# Calculated maximum shift of a host atom, outward shift of the neighbours and defect formation energy of oxygen vacancies in crystals that contain oxygen

This section reports the maximum shift of a host atom, outward shift of the neighbours and defect formation energy of 12 oxygen vacancies in crystals that contain oxygen. The values were computed at the PBE level using VASP.

```
crystal    crystal structure                                                                                defect  max. shift of a host atom (Å)  mean outward shift of neighbours (Å)  defect formation energy (eV)
BaZrO3                I4/mcm                                             O vacancy (site 1 of 2), cell of 29 atoms                            0.0                                  0.04                           6.4
GeSn3O8                 Cmmm                                             O vacancy (site 1 of 3), cell of 23 atoms                            0.4                                  0.00                           3.8
Al3InO6                   R3                                             O vacancy (3-fold site), cell of 39 atoms                            0.3                                  0.11                           6.1
ZnCdO2                  P3m1                                   O vacancy (next to 1 Cd and 3 Zn), cell of 35 atoms                            0.4                                  0.04                           3.1
Al2O3                   C2/m                                             O vacancy (site 1 of 3), cell of 29 atoms                            0.2                                 -0.05                           6.5
K2TaNbO6                P4mm                                            O vacancy (next to 1 Nb), cell of 29 atoms                            0.2                                  0.23                           5.6
ZrHfCd2O6                 R3                                             O vacancy (4-fold site), cell of 29 atoms                            0.7                                 -0.20                           3.2
Mg2TiSiO6                 Cm                                            O vacancy (next to 1 Si), cell of 29 atoms                            0.3                                 -0.11                           5.7
Mn3Cd2O8              P6_3mc                                   O vacancy (next to 1 Cd and 3 Mn), cell of 25 atoms                            0.3                                 -0.08                           3.7
MgZn4O5                   Cm                                             O vacancy (site 2 of 5), cell of 29 atoms                            0.3                                 -0.10                           4.7
Fe4O3F5                 Amm2                                             O vacancy (site 2 of 3), cell of 23 atoms                            0.4                                  0.30                           3.2
Sr2CaO3                P-3m1  O vacancy (next to 6 Sr), −2.4% biaxial strain in the (0001) plane, cell of 23 atoms                            0.0                                  0.04                           6.6
```

The table shows a tendency for the maximum shift of a host atom to decrease as the defect formation energy increases. The tendency does not hold for the O vacancy in Al3InO6 and the O vacancy in K2TaNbO6: the O vacancy in Al3InO6 has the higher defect formation energy, 6.1 eV against 5.6 eV, but a larger maximum shift of a host atom, 0.3 Å against 0.2 Å. The 3 crystals that contain cadmium have a mean defect formation energy of 3.3 eV. For the others, the mean is 5.4 eV. Each defect is neutral. The atoms added or removed are exchanged with the pure elements, and the energies refer to this.